### Results for films with (100) faces that contain selenium: surface energy and mean nearest-neighbour distance

The table below lists the surface energy and mean nearest-neighbour distance of 10 films with (100) faces that contain selenium, which we calculate with SevenNet-0 in SevenNet 0.13.0.

```json
[
  {"crystal": "Zn3Hg2Se5(100)", "crystal structure": "Imm2", "film": "4.1 Å", "surface energy (J/m²)": 0.16, "mean nearest-neighbour distance (Å)": 2.4562},
  {"crystal": "PdSe2(100)", "crystal structure": "Pa-3", "film": "9.5 Å", "surface energy (J/m²)": -0.01, "mean nearest-neighbour distance (Å)": 2.4933},
  {"crystal": "Cu3Se2(100)", "crystal structure": "P-42_1m", "film": "12.8 Å", "surface energy (J/m²)": 0.78, "mean nearest-neighbour distance (Å)": 2.3964},
  {"crystal": "Sn4PbTe4Se(100)", "crystal structure": "I4/mmm", "film": "8.8 Å", "surface energy (J/m²)": 0.18, "mean nearest-neighbour distance (Å)": 2.9657},
  {"crystal": "Ag2HgGeSe4(100)", "crystal structure": "I-42m", "film": "5.9 Å", "surface energy (J/m²)": 0.27, "mean nearest-neighbour distance (Å)": 2.4599},
  {"crystal": "SnPbSe2(100)", "crystal structure": "P4/nmm", "film": "8.7 Å", "surface energy (J/m²)": 0.18, "mean nearest-neighbour distance (Å)": 2.8331},
  {"crystal": "Hg5TeSe4(100)", "crystal structure": "I-4m2", "film": "6.6 Å", "surface energy (J/m²)": 0.12, "mean nearest-neighbour distance (Å)": 2.6711},
  {"crystal": "GaTlSe2(100)", "crystal structure": "I4/mcm", "film": "15.9 Å", "surface energy (J/m²)": 0.09, "mean nearest-neighbour distance (Å)": 2.6660},
  {"crystal": "KNi2Se2(100)", "crystal structure": "I4/mmm", "film": "5.8 Å", "surface energy (J/m²)": 0.13, "mean nearest-neighbour distance (Å)": 2.4988},
  {"crystal": "Sc2TeSe2(100)", "crystal structure": "I-4m2", "film": "4.1 Å", "surface energy (J/m²)": 0.37, "mean nearest-neighbour distance (Å)": 2.6173}
]
```

The table shows no clear relation between the surface energy and the mean nearest-neighbour distance. The mean nearest-neighbour distance ranges from 2.3964 Å for Cu3Se2(100) to 2.9657 Å for Sn4PbTe4Se(100).